**Ionisation energy, minimum direct gap and electron affinity of films that contain oxygen**

This entry covers 6 films that contain oxygen. Their ionisation energy, minimum direct gap and electron affinity were calculated with vdW-DF, using SIESTA. All calculations start from structures that had been relaxed with r2SCAN.

| crystal | crystal structure | film | ionisation energy (eV) | minimum direct gap (eV) | electron affinity (eV) |
|---|---|---|---|---|---|
| GeSnO4(010) | Cmmm | 10.0 Å | 7.2 | 1.00 | 6.21 |
| GeO2(001) | P4_12_12 | 9.0 Å | 8.0 | 2.34 | 5.70 |
| Ta2O5(010) | Cmmm | 19.5 Å | 5.6 | 1.94 | 4.61 |
| Cu2O(311) | Pn-3m | 5.1 Å | 5.3 | 0.82 | 4.48 |
| ScInO3(11-20) | R3c | 10.8 Å | 6.6 | 2.12 | 4.46 |
| YAsO4(001) | I4_1/a | 11.1 Å | 7.2 | 3.93 | 3.35 |

Sorting by ionisation energy roughly sorts by minimum direct gap in the same direction. The match is not exact. Compare GeSnO4(010) with ScInO3(11-20). The ionisation energy of GeSnO4(010) is higher, at 7.2 eV versus 6.6 eV. Its minimum direct gap, at 1.00 eV versus 2.12 eV, is smaller all the same.